For each of 14 films with (100) faces that contain tin, the table gives surface energy and mean nearest-neighbour distance. The values come from calculations with PBEsol, carried out in GPAW.

| crystal | crystal structure | film | surface energy (J/m²) | mean nearest-neighbour distance (Å) |
|---|---|---|---|---|
| Ni2CuSn(100) | Ama2 | 4.2 Å | 1.37 | 2.49 |
| CoAg2Sn(100) | P4/nmm | 4.1 Å | 1.23 | 2.57 |
| SnP(100) | I4mm | 5.7 Å | 0.82 | 2.58 |
| Cu3Sn(100) | Pmmn | 4.3 Å | 1.09 | 2.59 |
| InCuAgSn(100) | Pmn2_1 | 4.1 Å | 0.80 | 2.61 |
| Si2Sn(100) | I4/mmm | 5.0 Å | 0.56 | 2.61 |
| NiAg2Sn(100) | P4/nmm | 6.3 Å | 1.15 | 2.64 |
| CuAu3Sn4(100) | C2/m | 10.8 Å | 1.02 | 2.65 |
| Ge2SnPb(100) | Pmn2_1 | 8.8 Å | 0.68 | 2.67 |
| BaAu2Sn2(100) | P4/nmm | 4.8 Å | 0.68 | 2.83 |
| GaSn2Pb2(100) | P2/c | 18.3 Å | 0.46 | 2.90 |
| Ag3Sn(100) | Pmmn | 4.8 Å | 0.79 | 2.92 |
| Al3Sn(100) | I4/mmm | 6.4 Å | 0.71 | 2.95 |
| Li2Sn5(100) | P4/mbm | 15.3 Å | 0.57 | 2.97 |

The table shows a tendency for the surface energy to be lower in crystals whose mean nearest-neighbour distance is larger. Against the trend, Ag3Sn(100), although its mean nearest-neighbour distance (2.92 Å) is larger than that of Si2Sn(100) (2.61 Å), has a surface energy of 0.79 J/m², which is higher than the 0.56 J/m² of Si2Sn(100). Likewise, NiAg2Sn(100) has a larger mean nearest-neighbour distance than SnP(100) (2.64 Å and 2.58 Å), but a higher surface energy (1.15 J/m² and 0.82 J/m²). Of all entries, Li2Sn5(100) has the largest mean nearest-neighbour distance, 2.97 Å, and Ni2CuSn(100) the smallest mean nearest-neighbour distance, 2.49 Å.